## Calculated mean nearest-neighbour distance, surface energy and band gap of films that contain zinc

Collected here are the mean nearest-neighbour distance, surface energy and band gap of 16 films that contain zinc, as obtained from PBEsol calculations in VASP 6.6.1.

```
crystal           crystal structure    film  mean nearest-neighbour distance (Å)  surface energy (J/m²)  band gap (eV)
ZnSnBi2(11-20)                  R3m   9.2 Å                               2.7704                  0.429            0.0
ZnCu2(100)                   I4/mmm   6.6 Å                               2.4636                  1.686            0.0
LaZnPd2(10-10)             P6_3/mmc   7.6 Å                               2.6577                  1.590            0.0
ZnInNiBi(11-20)                P3m1   4.3 Å                               2.5100                  0.819            0.0
LaZnNi(10-10)                 P-62m  12.3 Å                               2.6557                  1.302            0.0
GdZnSi(11-20)                 P-6m2  10.2 Å                               2.5812                  1.621            0.0
TiZn3(111)               Cu3Au type  11.1 Å                               2.6785                  1.634            0.0
LaZnSbO(100)                 P4/nmm   4.2 Å                               2.4119                  0.681            0.5
MgZnCdO3(100)                  Imm2   6.7 Å                               1.9562                  1.071            1.1
ZnCdAsI(11-20)                  R3m   8.9 Å                               2.4890                  0.172            1.3
ZnCd2SeS2(100)                I-4m2   6.1 Å                               2.4193                  0.437            1.5
ZnCdSeS(11-20)                 P3m1   8.1 Å                               2.3632                  0.358            2.0
Zn2TeSe(100)                 Pmn2_1   6.2 Å                               2.4444                  0.320            2.2
Mg3Zn2O5(010)                  Immm   6.4 Å                               2.1005                  0.909            2.4
Zn2CdSeS2(11-20)               P3m1   3.9 Å                               2.3051                  0.292            2.4
MgZn2S3(11-20)                  R3m   3.8 Å                               2.2617                  0.439            3.3
```

A tendency can be seen for the mean nearest-neighbour distance to be smaller in crystals whose band gap is larger. An exception to the tendency is found in Zn2TeSe(100) and MgZnCdO3(100), where the band gap is larger for Zn2TeSe(100) (2.2 eV versus 1.1 eV) while the mean nearest-neighbour distance of Zn2TeSe(100) is larger (2.4444 Å versus 1.9562 Å). In the comparison of ZnCdAsI(11-20) with LaZnSbO(100), the tendency is broken once more. Here ZnCdAsI(11-20) has the larger band gap of the two, at 1.3 eV against 0.5 eV, whereas its mean nearest-neighbour distance of 2.4890 Å is larger than the 2.4119 Å of LaZnSbO(100). Among these crystals, the largest mean nearest-neighbour distance belongs to ZnSnBi2(11-20) (2.7704 Å) and the smallest mean nearest-neighbour distance to MgZnCdO3(100) (1.9562 Å).